# Crystals of two elements: minimum optical phonon frequency, bulk modulus and shear modulus

Values of minimum optical phonon frequency, bulk modulus and shear modulus for 8 crystals of two elements. They were calculated in the unnamed code with r2SCAN+D3(BJ)-ATM.

```
crystal  structure  min. optical phonon at Γ (cm⁻¹)  bulk modulus (GPa)  shear modulus (GPa)
SiO2        rutile                            230.9                 316                  229
GeO2        rutile                            165.1                 256                  150
AlP       wurtzite                            110.2                  93                   50
AlAs      wurtzite                             75.6                  78                   44
V2O5          Pmmn                             64.3                  76                   39
SnO         P4/nmm                            115.8                  43                   28
InSe           R3m                             40.4                  26                   14
InSe      P6_3/mmc                             16.1                  26                   14
```

Minimum optical phonon frequency ranges from 16.1 cm⁻¹ for InSe (P6_3/mmc) to 230.9 cm⁻¹ for SiO2. The bulk modulus follows the minimum optical phonon frequency in most cases. A higher minimum optical phonon frequency tends to mean a higher bulk modulus. An example that breaks the trend is SnO, whose minimum optical phonon frequency of 115.8 cm⁻¹ is higher than the 75.6 cm⁻¹ of AlAs, but whose bulk modulus of 43 GPa is lower than the 78 GPa of AlAs. The 4 crystals that contain oxygen have a mean minimum optical phonon frequency of 144.0 cm⁻¹. The others have a mean minimum optical phonon frequency of 60.6 cm⁻¹.